**Results for crystals of space group C2/m that contain sulfur: band gap, mean nearest-neighbour distance and density**

The following table holds results for 11 crystals of space group C2/m that contain sulfur, namely their band gap, mean nearest-neighbour distance and density. These were computed with r2SCAN+rVV10 in the unnamed code. Unlike the other columns, the mean atomic mass needs no calculation, since it is fixed by the formula alone.

| crystal | band gap (eV) | mean nearest-neighbour distance (Å) | mean atomic mass (u) | density (g/cm³) |
|---|---|---|---|---|
| Ti2TaS6 | 0.0 | 2.423 | 52.1 | 4.47 |
| ZrPtS4 | 0.8 | 2.447 | 69.1 | 5.44 |
| VMoS4 | 0.0 | 2.362 | 45.9 | 4.35 |
| PtSnSe2S2 | 0.5 | 2.477 | 89.3 | 6.35 |
| W2S3O3 | 0.0 | 2.003 | 64.0 | 5.21 |
| TaMo2S6 | 0.0 | 2.407 | 62.8 | 5.49 |
| SnSeS | 1.2 | 2.616 | 76.6 | 5.14 |
| MnPS3 | 0.7 | 2.147 | 36.4 | 2.94 |
| HfPtS4 | 0.8 | 2.439 | 83.6 | 6.63 |
| TiPtS4 | 0.4 | 2.406 | 61.9 | 5.28 |
| TaPtSe2S2 | 0.0 | 2.470 | 99.7 | 7.63 |

The largest mean nearest-neighbour distance in the table belongs to SnSeS (2.616 Å), and the smallest to W2S3O3 (2.003 Å). Across most of the table, the crystals with a higher mean atomic mass are also the ones with a larger mean nearest-neighbour distance.

This does not hold for W2S3O3 and Ti2TaS6. Although W2S3O3 has the higher mean atomic mass of the two (64.0 u against 52.1 u), its mean nearest-neighbour distance is smaller, at 2.003 Å against 2.423 Å. A further exception concerns TaPtSe2S2 and SnSeS. TaPtSe2S2 has the higher mean atomic mass of the two (99.7 u against 76.6 u), yet its mean nearest-neighbour distance of 2.470 Å is smaller than the 2.616 Å of SnSeS. No steady trend in the mean nearest-neighbour distance is seen in the series TiPtS4 2.406 Å, ZrPtS4 2.447 Å, HfPtS4 2.439 Å, even though only one element is replaced by the next one down its group. A similar mean atomic mass does not mean a similar mean nearest-neighbour distance here. The mean atomic mass is 64.0 u for W2S3O3 and 62.8 u for TaMo2S6, while the mean nearest-neighbour distance is 2.003 Å and 2.407 Å.